Values of maximum atomic spin moment, change in volume per atom and substitution energy in point defects in crystals that contain niobium

The table lists the maximum atomic spin moment, change in volume per atom and substitution energy of 7 point defects in crystals that contain niobium. All values come from calculations with r2SCAN in the unnamed plane-wave code.

| crystal | crystal structure | defect | max. spin moment of an atom (μB) | change in volume (%) | substitution energy (eV) |
|---|---|---|---|---|---|
| TaNb2Co3 | P4/mmm | Zr-doped, cell of 24 atoms | 1.7 | 0.97 | -0.281 |
| NbInO4 | P2/c | Si-doped, cell of 24 atoms | 0.4 | -5.71 | 0.210 |
| NbAlCo2 | Heusler | Ni-doped, cell of 32 atoms | 1.3 | 0.36 | -0.051 |
| NbCuPd6 | P4/mmm | Co-doped, cell of 32 atoms | 2.4 | 0.13 | 0.318 |
| LiNbO3 | R3c | Rh-doped, cell of 40 atoms | 0.9 | -1.15 | 8.979 |
| Mg3Nb6O11 | P-3m1 | Zr-doped, cell of 40 atoms | 0.1 | 0.66 | -0.616 |
| NbN | NiAs type | Co-doped, cell of 48 atoms | 2.2 | -0.53 | 3.196 |

No crystal here exceeds Zr-doped TaNb2Co3 in change in volume per atom (0.97 %), and none falls below Si-doped NbInO4 (-5.71 %). A larger change in volume per atom generally goes along with a lower substitution energy in this table, although the trend is not strict. One exception involves Co-doped NbN and Si-doped NbInO4. The change in volume per atom of Co-doped NbN (-0.53 %) exceeds that of Si-doped NbInO4 (-5.71 %), while its substitution energy (3.196 eV) is higher than that of Si-doped NbInO4 (0.210 eV). A mean change in volume per atom of -2.07 % holds for the 3 crystals that contain oxygen, against 0.23 % for the rest. The defect energies apply to neutral defects, with atoms exchanged with the pure elements.